Each row of the table belongs to one of 15 single layers and gives ionisation energy and minimum direct gap, calculated with PBE0@PBE in GPAW 26.7.0. All structures come from an earlier relaxation with PBEsol, a different method.

```
crystal  ionisation energy (eV)  minimum direct gap (eV)
PbS                         5.0                    2.734
Bi2Te3                      6.0                    2.427
CdS                         6.1                    3.924
Sb4Se5S                     6.4                    2.272
WMoS4                       6.4                    3.087
SiP                         6.4                    3.212
Sn3SO6                      6.6                    3.914
GaN                         6.6                    4.584
AlBN2                       6.7                    5.362
ZrS2                        7.3                    3.522
NaInI4                      7.3                    3.258
CaHI                        7.5                    6.067
InBr3                       8.5                    4.998
LiBrO4                     10.1                    6.760
LiIO4                      10.2                    5.901
```

- A tendency is clear: where the ionisation energy is higher, the minimum direct gap is mostly larger too.
- Compare ZrS2 with GaN: ZrS2 has the higher ionisation energy, 7.3 eV against 6.6 eV, and still its minimum direct gap (3.522 eV) is smaller than that of GaN (4.584 eV).
- Comparing NaInI4 with CdS gives a further exception: the ionisation energy is higher for NaInI4 (7.3 eV) than for CdS (6.1 eV), but the minimum direct gap is smaller for NaInI4 (3.258 eV) than for CdS (3.924 eV).
- For the 3 crystals that contain oxygen, the mean minimum direct gap comes to 5.525 eV. The other crystals give a mean of 3.787 eV.